Using the unnamed code with r2SCAN, we obtained the mean nearest-neighbour distance, Poisson's ratio and refractive index of 7 crystals that contain silicon, listed in the table below.

| crystal | mean nearest-neighbour distance (Å) | Poisson's ratio | long-wavelength refractive index |
|---|---|---|---|
| SiO2 (rutile) | 1.760 | 0.2065 | 1.80 |
| Sc2SiGeO7 (Cm) | 1.746 | 0.3170 | 1.86 |
| SiO2 (P3_221) | 1.612 | 0.0837 | 1.54 |
| Si3GeSn2N8 (Pm) | 1.785 | 0.3305 | 2.17 |
| SiO2 (P3_121) | 1.612 | 0.0839 | 1.54 |
| Mg2SiSnN4 (I-4) | 1.882 | 0.2741 | 2.19 |
| ScGaSiGeO7 (P1) | 1.741 | 0.3198 | 1.86 |

At the top of the Poisson's ratio range stands Si3GeSn2N8 with 0.3305. At the bottom stands SiO2 (P3_221) with 0.0837. As the Poisson's ratio grows, the refractive index tends to grow with it, though not in every case. Compare ScGaSiGeO7 and Mg2SiSnN4: the Poisson's ratio is 0.3198 for ScGaSiGeO7 and 0.2741 for Mg2SiSnN4, while the refractive index is 1.86 and 2.19. Against the tendency, the refractive index of ScGaSiGeO7 is lower. Averaged over the 3 crystals that contain germanium, the Poisson's ratio is 0.3224. The remaining crystals average 0.1620.